## Calculated gap between filled and empty levels and outward shift of the neighbours for point defects in crystals that contain silicon

Here we have 17 point defects in crystals that contain silicon, and the table gives their gap between filled and empty levels and outward shift of the neighbours as we calculate them with PBE in VASP 6.6.1.

| crystal | crystal structure | defect | gap between filled and empty levels (eV) | mean outward shift of neighbours (Å) |
|---|---|---|---|---|
| SiC | P3m1 | Si vacancy (site 5 of 5), cell of 39 atoms | 0.443 | 0.26 |
| Si5GeC6 | P3m1 | C-on-Ge antisite, cell of 48 atoms | 1.708 | -0.27 |
| Si2GeO6 | C2 | Si-on-Ge antisite, cell of 36 atoms | 4.710 | -0.12 |
| Ru4Si3Ge | R3 | Ge vacancy, cell of 31 atoms | 0.000 | -0.07 |
| Si4GeSnN8 | Pm | N-on-Si antisite (site 4 of 4), cell of 28 atoms | 0.402 | -0.12 |
| Si2GeSnO8 | Cmm2 | Sn-on-Si antisite (site 2 of 2), cell of 24 atoms | 2.317 | 0.17 |
| Si14GeSn | Amm2 | Si vacancy (site 7 of 7), cell of 31 atoms | 0.000 | 0.31 |
| Mg8SiGe3 | Pm-3m | Si-on-Ge antisite, cell of 24 atoms | 0.084 | -0.01 |
| Si4Ge3Sn | Cm | Si vacancy (next to 3 Si and 1 Sn), cell of 31 atoms | 0.000 | -0.44 |
| Si3SnO8 | Cmmm | O vacancy (next to 1 O, 2 Si and 1 Sn), cell of 23 atoms | 2.849 | -0.22 |
| ZnSiN2 | R3m | N vacancy (next to 1 Si), cell of 27 atoms | 0.051 | 0.01 |
| Si3N4 | P31c | N vacancy (site 1 of 4), cell of 27 atoms | 0.419 | -0.05 |
| CoIrSi2 | P2_1 | Si-on-Co antisite, cell of 32 atoms | 0.000 | 0.04 |
| Co4Si3Ge | R3 | Co vacancy (next to 6 Co, 1 Ge and 6 Si), cell of 31 atoms | 0.000 | -0.03 |
| Zr2SiGeO8 | I-4 | Ge-on-Zr antisite (site 2 of 2), cell of 24 atoms | 1.460 | -0.03 |
| Ni2SiO4 | spinel | Si vacancy, cell of 27 atoms | 0.030 | 0.37 |
| Si7Sn | R3m | Si vacancy (site 3 of 7), cell of 31 atoms | 0.000 | -0.24 |

Outward shift of the neighbours goes up and down with no clear relation to gap between filled and empty levels in these crystals. Group the 5 crystals that contain oxygen together, and their mean gap between filled and empty levels comes to 2.273 eV. The rest come to 0.259 eV.